None of the numbers in this table were measured. They are the work function, mean nearest-neighbour distance and surface energy of 10 films that contain selenium, computed with PBEsol in VASP.

\begin{tabular}{lrrrrr}
\hline
crystal & crystal structure & film & work function (eV) & mean nearest-neighbour distance (Å) & surface energy (J/m²) \\
\hline
TlMo3Se3(0001) & P6\_3/m & 6.7 Å & 4.3 & 2.644 & 1.0 \\
Ta2Se(100) & P4/nmm & 6.7 Å & 4.0 & 2.622 & 2.1 \\
CuSe2(100) & Pnnm & 7.4 Å & 5.0 & 2.367 & 0.6 \\
Pd7Se2(010) & P2\_1/c & 5.3 Å & 4.8 & 2.417 & 1.2 \\
HfSe(11-20) & WC type & 7.0 Å & 3.6 & 2.630 & 1.7 \\
PdPtSe4(010) & P2\_1/c & 5.8 Å & 5.0 & 2.387 & 0.8 \\
PdSeS(001) & P2\_1/c & 5.7 Å & 4.9 & 2.258 & 0.6 \\
Tl2BiSbSe4(010) & C2/m & 10.5 Å & 4.4 & 2.874 & 0.5 \\
SnPb2Te2Se(10-10) & P-3m1 & 3.8 Å & 4.1 & 2.905 & 0.6 \\
CrSe(11-20) & NiAs type & 5.5 Å & 4.4 & 2.478 & 0.8 \\
\hline
\end{tabular}

There is a general tendency in the table for a larger work function to go along with a smaller mean nearest-neighbour distance. Compare Tl2BiSbSe4(010) and Ta2Se(100): the work function is larger for Tl2BiSbSe4(010) (4.4 eV, against 4.0 eV), while the mean nearest-neighbour distance is larger (2.874 Å, against 2.622 Å). Of the crystals in the table, 3 contain palladium. Their mean work function is 4.9 eV, against 4.3 eV for the others.